**The elastic constant C13, elastic constant C33 and bulk modulus of crystals of two elements**

The table below holds the elastic constant C13, elastic constant C33 and bulk modulus of 16 crystals of two elements, obtained from optB88-vdW calculations performed in SIESTA.

```
crystal  structure  C13 (GPa)  C33 (GPa)  bulk modulus (GPa)
WP         WC type      160.5     495.89                 230
ZrO2      P4_2/mnm      140.6     438.14                 203
HfO2      P4_2/nmc       61.7     292.13                 186
NbP         I4_1md      124.6     251.30                 184
BP        P6_3/mmc       -1.6      39.35                  74
GaF3          R-3c       53.0     148.16                  63
WTe2      P6_3/mmc       24.0      75.83                  56
WSe2      P6_3/mmc       12.1      51.03                  53
PtS2     CdI2 type       27.6      26.87                  49
AlF3          R-3c       35.4     182.64                  44
TiS2        P6_3mc       13.8      47.22                  44
ZrS2        P6_3mc       12.9      43.19                  41
SnS2     CdI2 type       19.6      33.05                  38
SnO         P4/nmm       14.4      29.37                  36
HfTe2    CdI2 type       15.6      40.07                  33
HgCl2         R-3m       15.1      27.74                  25
```

At the extremes of bulk modulus lie WP, with 230 GPa, and HgCl2, with 25 GPa. Crystals with a higher elastic constant C33 tend to have a higher bulk modulus as well. AlF3 departs from this trend: its elastic constant C33 of 182.64 GPa exceeds the 39.35 GPa of BP, yet its bulk modulus of 44 GPa is lower than the 74 GPa of BP. Another counterexample involves HfTe2 and PtS2. Although HfTe2 has the higher elastic constant C33 of the two (40.07 GPa against 26.87 GPa), its bulk modulus of 33 GPa is lower than the value of 49 GPa for PtS2. Crystals that contain phosphorus, 3 in number, average 163 GPa in bulk modulus, while the rest average 67 GPa.